**Table of outward shift of the neighbours, defect formation energy and maximum shift of a host atom for tin vacancies**

Listed below are 13 tin vacancies with their outward shift of the neighbours, defect formation energy and maximum shift of a host atom. These are calculated values, obtained with PBE in VASP 6.6.1.

```
crystal,crystal structure,defect,mean outward shift of neighbours (Å),defect formation energy (eV),max. shift of a host atom (Å)
MgCdSn2O6,Cm,"Sn vacancy (site 2 of 2), cell of 29 atoms",0.283,10.379,0.44
SnC,zinc blende,"Sn vacancy, cell of 31 atoms",0.225,5.974,0.22
SiSn3O8,C2/m,"Sn vacancy (site 1 of 2), cell of 35 atoms",0.078,10.030,0.38
SnPb2SeS2,P3m1,"Sn vacancy, +1% biaxial strain in the (0001) plane, cell of 23 atoms",0.069,1.636,0.28
TaSi3SnC3,Pmm2,"Sn vacancy, cell of 31 atoms",-0.011,2.692,0.16
Pd3Sn,Cu3Au type,"Sn vacancy, cell of 31 atoms",-0.012,3.423,0.01
Si4SnC5,R3m,"Sn vacancy, cell of 39 atoms",-0.017,3.691,0.18
Cu2ZnSnS4,I-4,"Sn vacancy, cell of 31 atoms",-0.044,3.068,0.16
KAu4Sn2,I4/mcm,"Sn vacancy, cell of 27 atoms",-0.049,1.161,0.26
Ni3Sn,P6_3/mmc,"Sn vacancy, cell of 23 atoms",-0.057,2.356,0.07
ZrSnTe,P4/nmm,"Sn vacancy, cell of 23 atoms",-0.073,0.914,0.20
Si3Ge5Sn2,I-4m2,"Sn vacancy, cell of 29 atoms",-0.390,1.998,0.44
Si5Sn,P2/m,"Sn vacancy, cell of 23 atoms",-0.544,2.283,1.30
```

There is a general tendency for the outward shift of the neighbours to be larger where the defect formation energy is higher. An exception can be seen in the Sn vacancy in Cu2ZnSnS4, whose defect formation energy (3.068 eV) is higher than that of the Sn vacancy in SnPb2SeS2 (1.636 eV), while its outward shift of the neighbours (−0.044 Å) is smaller than that of the Sn vacancy in SnPb2SeS2 (0.069 Å). The defects in question are neutral. In computing their energies, atoms are taken to be exchanged with the pure elements.